Change in volume per atom, distance to the site's neighbours and substitution energy in point defects in crystals that contain oxygen

What follows is a table of 9 point defects in crystals that contain oxygen. For each, the change in volume per atom, distance to the site's neighbours and substitution energy come from calculations with SevenNet-0, carried out in SevenNet 0.13.0.

| crystal | crystal structure | defect | change in volume (%) | mean distance to neighbours (Å) | substitution energy (eV) |
|---|---|---|---|---|---|
| Cd2SnO4 | Imma | P-doped, cell of 28 atoms | 3.4 | 2.4544 | 4.09 |
| Ba2TiSnO6 | Pmm2 | Cl-doped, cell of 40 atoms | 3.1 | 2.3894 | 2.19 |
| Mg7ZnO8 | P2/m | F-doped, cell of 32 atoms | 2.1 | 2.2339 | 1.49 |
| MgO | rock salt | F-doped, cell of 32 atoms | 2.0 | 2.2326 | 1.63 |
| MgCuO2 | P2_1/m | In-doped, cell of 32 atoms | -0.1 | 2.1488 | -1.65 |
| SrCu2O3 | Cmmm | F-doped, cell of 36 atoms | 0.5 | 2.0968 | -1.05 |
| BaTi2PbO6 | I4mm | F-doped, cell of 30 atoms | -6.4 | 2.0685 | -0.36 |
| CaCuO2 | P4/mmm | F-doped, cell of 32 atoms | 0.7 | 2.0309 | -1.35 |
| ZrTiO4 | C2/m | Sb-doped, cell of 36 atoms | 1.8 | 2.0292 | 5.33 |

Of all the crystals in the table, Sb-doped ZrTiO4 has the highest substitution energy, at 5.33 eV, and In-doped MgCuO2 has the lowest, at -1.65 eV. As a rule of thumb, the substitution energy follows the change in volume per atom here. A crystal whose change in volume per atom is larger mostly has a substitution energy that is higher. One exception is Cl-doped Ba2TiSnO6. Its change in volume per atom of 3.1 % is larger than the 1.8 % of Sb-doped ZrTiO4, but its substitution energy, at 2.19 eV, is lower than that of Sb-doped ZrTiO4, at 5.33 eV. On average, the substitution energy is -1.35 eV for the 3 crystals that contain copper and 2.40 eV for the remaining ones. All defects are treated as neutral, with energies given for atoms exchanged with the pure elements.